**Mean nearest-neighbour distance, band gap and work function computed for films that contain oxygen**

This section treats 7 films that contain oxygen. The table gives their mean nearest-neighbour distance, band gap and work function, each computed with PBEsol in VASP 6.6.1.

| crystal | crystal structure | film | mean nearest-neighbour distance (Å) | band gap (eV) | work function (eV) |
|---|---|---|---|---|---|
| Ca4P2O(100) | I4/mmm | 6.7 Å | 2.5012 | 0.0 | 3.170 |
| Mn2CdO3(001) | – | 7 Å, Mn at the surface | 2.1989 | 0.0 | 4.010 |
| HfTa2O6(100) | I4/mmm | 5.3 Å | 2.0899 | 0.0 | 3.039 |
| HfWO4(101) | P4/mmm | 8.6 Å | 2.0644 | 0.0 | 3.848 |
| FeCoNiO3(001) | – | 13 Å, Ni at the surface | 2.0565 | 0.0 | 4.404 |
| MgPdO2(10-10) | R-3m | 4.4 Å | 1.9967 | 0.0 | 4.902 |
| CuO(101) | – | 8 Å, O at the surface | 1.8556 | 0.0 | 5.441 |

On the whole, the work function falls as the mean nearest-neighbour distance rises, although the trend admits exceptions. Ca4P2O(100) and HfTa2O6(100) depart from the trend. With a mean nearest-neighbour distance of 2.5012 Å, Ca4P2O(100) exceeds HfTa2O6(100) (2.0899 Å), yet the work function of Ca4P2O(100), 3.170 eV, is larger than that of HfTa2O6(100), 3.039 eV. Ca4P2O(100) shows the largest mean nearest-neighbour distance in the table (2.5012 Å), while CuO(101) shows the smallest (1.8556 Å).